This entry collects 10 films with (010) faces. For each one, the mean nearest-neighbour distance and surface energy were calculated with PBEsol, and the runs were done in VASP 6.6.1.

```
crystal,crystal structure,film,mean nearest-neighbour distance (Å),surface energy (J/m²)
AgAu2(010),Immm,10.2 Å,2.845,1.2
W2Mo(010),Fmmm,8.9 Å,2.662,3.4
PtIr3(010),Pmmn,3.8 Å,2.593,3.0
GaIn2As2P(010),Imm2,6.2 Å,2.517,0.7
SnS(010),Pnma,6.0 Å,2.495,0.5
NiGe(010),Pnma,6.9 Å,2.317,1.7
YScInN3(010),Imm2,7.0 Å,2.275,1.1
CoAs(010),Pnma,6.9 Å,2.265,1.6
IrCS4(010),P2_1/c,5.7 Å,1.856,0.6
FeB4(010),Pnnm,10.5 Å,1.741,3.9
```

If you sort the entries by surface energy, the mean nearest-neighbour distance does not follow any clear pattern. Of all entries, AgAu2(010) has the largest mean nearest-neighbour distance (2.845 Å) and FeB4(010) has the smallest mean nearest-neighbour distance (1.741 Å).